Calculated density, volume per atom and formation energy for crystals of space group Cm

Take 18 crystals of space group Cm. Their density, volume per atom and formation energy were worked out with PET-MAD-S 1.6 in UPET, and that is what the table shows.

```
crystal        density (g/cm³)  volume per atom (Å³)  formation energy (eV/atom)
Hf2Sn2SeS7                5.22                23.808                     −1.1124
CsK3Se6                   3.63                33.126                     −0.9750
AlGaIn2S6                 3.86                22.307                     −0.8585
Hf2Ta4WC7                14.14                11.310                     −0.7378
Al5As3P2                  3.19                21.932                     −0.6591
TaNbAs2P2                 7.85                17.120                     −0.6464
InB2N3                    4.61                10.721                     −0.4972
Al3B5P4N4                 2.74                11.921                     −0.4251
Ga5InAs6                  5.32                23.763                     −0.4092
Mo2As3P                   7.47                16.581                     −0.3540
Ag10P2S8I3Cl              5.38                23.305                     −0.3370
WMoSi3Ge                  8.80                13.729                     −0.2696
AlInSbN                   5.73                20.099                     −0.2611
Al2GaAu3Te6               6.66                30.733                     −0.2583
AlGa5Sb5P                 5.12                27.430                     −0.2549
AlSbP2                    3.51                24.906                     −0.1711
Ge3Sb2Te3Se2S             5.37                29.088                     −0.0823
Si3GeC6                   3.90                 9.738                      0.5491
```

Knowing the density of a crystal here doesn't tell you much about its formation energy, since the two aren't related in any obvious way. Averaged over the 3 crystals that contain germanium, the formation energy is 0.0657 eV/atom. For the remaining ones it is −0.5305 eV/atom. For Hf2Sn2SeS7 and AlGa5Sb5P the density barely differs (5.22 g/cm³, 5.12 g/cm³), whereas the formation energy clearly does (−1.1124 eV/atom, −0.2549 eV/atom).